The table below lists the band gap and mean nearest-neighbour distance of 12 crystals that contain sulfur. All values were calculated with r2SCAN+rVV10 in the unnamed plane-wave code.

\begin{tabular}{lrrr}
\hline
crystal & structure & band gap (eV) & mean nearest-neighbour distance (Å) \\
\hline
Zn4TeSe2S & I-42m & 1.90 & 2.401 \\
MgS & zinc blende & 4.11 & 2.445 \\
Ge2SeS & Pmc2\_1 & 1.24 & 2.455 \\
Zn3Hg3TeSe3S2 & P31m & 0.53 & 2.458 \\
BaSrNi2S6 & P-6m2 & 0.00 & 2.466 \\
Hf3MoS8 & P-3m1 & 0.00 & 2.511 \\
Re4Te3Se3S2 & P3m1 & 0.00 & 2.516 \\
Sc2GeTe2S2 & Imm2 & 0.00 & 2.576 \\
ZrHfSi2S2 & P4mm & 0.00 & 2.597 \\
Zn4Se3S & Pm-3m & 0.00 & 2.617 \\
ZrSnTe2S2 & P-6m2 & 0.00 & 2.782 \\
SnPbSeS & R3m & 0.15 & 2.936 \\
\hline
\end{tabular}

The largest mean nearest-neighbour distance in the table belongs to SnPbSeS (2.936 Å). The smallest mean nearest-neighbour distance belongs to Zn4TeSe2S (2.401 Å). As a rule, crystals with a larger band gap have a smaller mean nearest-neighbour distance, though the tendency is not strict. SnPbSeS and BaSrNi2S6 show an exception. The band gap is larger for SnPbSeS (0.15 eV, against 0.00 eV for BaSrNi2S6), yet the mean nearest-neighbour distance of SnPbSeS is larger: 2.936 Å against 2.466 Å.